Oxygen vacancies in crystals that contain oxygen: defect formation energy and maximum gap near the Fermi level

This table collects 7 oxygen vacancies in crystals that contain oxygen together with their defect formation energy and maximum gap near the Fermi level. The values come from calculations with PBE+D3(BJ), run in VASP 6.6.1.

```
crystal,crystal structure,defect,defect formation energy (eV),max. gap near the Fermi level (eV)
HgO,Pnma,"O vacancy, cell of 31 atoms",0.49,1.5
NiO2,P-3m1,"O vacancy, cell of 26 atoms",0.54,0.5
Ge2CO2,I-4m2,"O vacancy, −0.5% biaxial strain in the (001) plane, cell of 24 atoms",3.50,1.3
NaBH8O7,P-1,"O vacancy (site 5 of 7), cell of 33 atoms",3.64,4.0
GeSnO4,Cmmm,"O vacancy (next to 1 Ge and 2 Sn), cell of 23 atoms",3.84,1.3
MgSnO2,P2_1/m,"O vacancy (next to 4 Sn), cell of 31 atoms",4.14,1.1
Mg4H2O5,P-3m1,"O vacancy (site 3 of 3), cell of 43 atoms",6.96,1.9
```

For this set of crystals, there is no clear link between the maximum gap near the Fermi level and the defect formation energy.